For 9 crystals of three elements, the net spin moment per atom, mean nearest-neighbour distance, Poisson's ratio and longitudinal speed of sound were calculated with the unnamed plane-wave code at the PBE level and are given in the table.

| crystal | structure | net moment per atom (μB) | mean nearest-neighbour distance (Å) | Poisson's ratio | longitudinal speed of sound (km/s) |
|---|---|---|---|---|---|
| TiMnO3 | R-3 | 1.0 | 1.93 | 0.3345 | 7.21 |
| Ba2MnO3 | C2/c | 0.8 | 2.24 | 0.3076 | 4.38 |
| GaFe3C | Pm-3m | 0.6 | 2.04 | 0.3101 | 6.68 |
| MgCoO3 | R-3 | 0.2 | 1.91 | 0.2891 | 7.84 |
| HfVO4 | I4_1md | 0.2 | 1.95 | 0.2935 | 6.85 |
| TaRuO4 | Cmmm | 0.2 | 2.01 | 0.3508 | 6.30 |
| LiNi3C | Pm-3m | 0.1 | 2.03 | 0.3556 | 6.18 |
| MgMnS2 | P-4m2 | 0.0 | 2.41 | 0.3490 | 5.44 |
| CaMnS2 | I4_1/amd | 0.0 | 2.67 | 0.2719 | 5.88 |

The longitudinal speed of sound ranges from 4.38 km/s for Ba2MnO3 to 7.84 km/s for MgCoO3. There is a tendency for the longitudinal speed of sound to be lower in crystals whose mean nearest-neighbour distance is larger. This does not hold for CaMnS2 and Ba2MnO3: CaMnS2 has the larger mean nearest-neighbour distance of the two, 2.67 Å compared with 2.24 Å, while its longitudinal speed of sound of 5.88 km/s is higher than the 4.38 km/s of Ba2MnO3.